# Calculated electron affinity, band gap and ionisation energy of films that contain thallium

Listed here are 9 films that contain thallium with their electron affinity, band gap and ionisation energy. I obtained every value from HSE06 calculations run in VASP. I took the structures from an earlier relaxation at the PBEsol level.

| crystal | crystal structure | film | electron affinity (eV) | band gap (eV) | ionisation energy (eV) |
|---|---|---|---|---|---|
| Tl2BiSbSe4(010) | C2/m | 10.5 Å | 4.3 | 0.203 | 4.5 |
| KMg3Tl2Bi3(100) | – | 7 Å, Tl at the surface | 4.0 | 0.613 | 4.7 |
| TlCuSe2(110) | I-42d | 8.3 Å | 4.6 | 0.760 | 5.4 |
| Rb3Tl2AuS3(100) | – | 10 Å, Tl at the surface | 4.3 | 0.770 | 5.0 |
| GaTlAsP(11-20) | R3m | 8.3 Å | 3.9 | 1.465 | 5.4 |
| InTlTe2(101) | I4/mcm | 5.4 Å | 3.8 | 1.506 | 5.3 |
| InTlS2(11-20) | R-3m | 3.8 Å | 3.8 | 2.623 | 6.4 |
| CsTlCl2(001) | – | 14 Å, Tl at the surface | 2.3 | 4.516 | 6.8 |
| Tl2BrCl(11-20) | R-3m | 4.5 Å | 1.9 | 4.517 | 6.4 |

I find the largest value of electron affinity for TlCuSe2(110), 4.6 eV, and the smallest for Tl2BrCl(11-20), 1.9 eV. As a rule, a larger band gap goes with a smaller electron affinity here, with some exceptions. TlCuSe2(110) goes against this. Its band gap is larger than that of Tl2BiSbSe4(010) (0.760 eV against 0.203 eV), yet its electron affinity is larger (4.6 eV against 4.3 eV).